Results for point defects in crystals that contain cobalt: distance to the site's neighbours and change in volume per atom

The following table summarises the distance to the site's neighbours and change in volume per atom obtained so far for 12 point defects in crystals that contain cobalt. Every value comes from a calculation with r2SCAN, run in VASP 6.6.1.

| crystal | crystal structure | defect | mean distance to neighbours (Å) | change in volume (%) |
|---|---|---|---|---|
| La2In8Co | P4/mmm | 6.25% Pb | 3.37 | 0.7 |
| Al7Co | P2/m | 3.57% Ge | 2.83 | 0.2 |
| Co3IrSi4 | R3 | 16.7% Ni | 2.57 | 0.5 |
| CoSb3 | Im-3 | 12.5% Ni | 2.56 | 0.7 |
| TaCo2 | cubic Laves | Ir-doped, cell of 24 atoms | 2.47 | 1.8 |
| AlCo2Si2 | P-3m1 | Mn-doped, cell of 30 atoms | 2.46 | 0.6 |
| CoNi3Si8 | Pm-3m | 12.5% As | 2.39 | 3.8 |
| Co3S4 | Fd-3m | Al-doped, cell of 28 atoms | 2.36 | 2.2 |
| CoNiSi4 | R-3m | 6.25% Ge | 2.35 | 1.0 |
| Co3NiSi8 | Pm-3m | As-doped, cell of 24 atoms | 2.32 | 1.0 |
| Co9S8 | Fm-3m | P-doped, cell of 34 atoms | 2.22 | -0.1 |
| CoPdO2 | R-3m | 14.3% Fe | 1.93 | -0.3 |

The change in volume per atom ranges from -0.3 % for CoPdO2 with 14.3% Fe up to 3.8 % for CoNi3Si8 with 12.5% As. As far as this table shows, the change in volume per atom and the distance to the site's neighbours vary independently of each other. The 3 crystals that contain nickel have a mean change in volume per atom of 1.9 %, against 0.7 % for the remaining ones.